**Maximum zone-centre phonon frequency without LO shift and mean nearest-neighbour distance across crystals of space group Imm2**

The table lists maximum zone-centre phonon frequency without LO shift and mean nearest-neighbour distance for 10 crystals of space group Imm2. All values were calculated with MACE-MPA-0 in MACE.

```
crystal,"max. phonon at Γ, no LO shift (cm⁻¹)",mean nearest-neighbour distance (Å)
BaSn2PbO6,642.00,2.20
Al3As2P,391.00,2.41
HfTa2NbO8,670.93,2.04
Ga2BAs3,388.69,2.26
MnFeCo2,265.08,2.45
Sn5Se2S3,225.96,2.71
YAlGaN3,571.34,2.10
Al2CoCu2,320.66,2.48
CaZn2TeS2,280.11,2.50
ZnCdNiO3,486.69,2.04
```

HfTa2NbO8 has the highest maximum zone-centre phonon frequency without LO shift, at 670.93 cm⁻¹. Sn5Se2S3 has the lowest, at 225.96 cm⁻¹. Maximum zone-centre phonon frequency without LO shift and mean nearest-neighbour distance tend to move in opposite directions. Where the maximum zone-centre phonon frequency without LO shift is higher, the mean nearest-neighbour distance is usually smaller.

The tendency does not hold for BaSn2PbO6 and ZnCdNiO3. The maximum zone-centre phonon frequency without LO shift is 642.00 cm⁻¹ for BaSn2PbO6 and 486.69 cm⁻¹ for ZnCdNiO3. The mean nearest-neighbour distance is 2.20 Å for BaSn2PbO6 and 2.04 Å for ZnCdNiO3, so larger for BaSn2PbO6. Group the crystals. 3 of them contain oxygen, with a mean maximum zone-centre phonon frequency without LO shift of 599.87 cm⁻¹. The others give a mean of 348.98 cm⁻¹.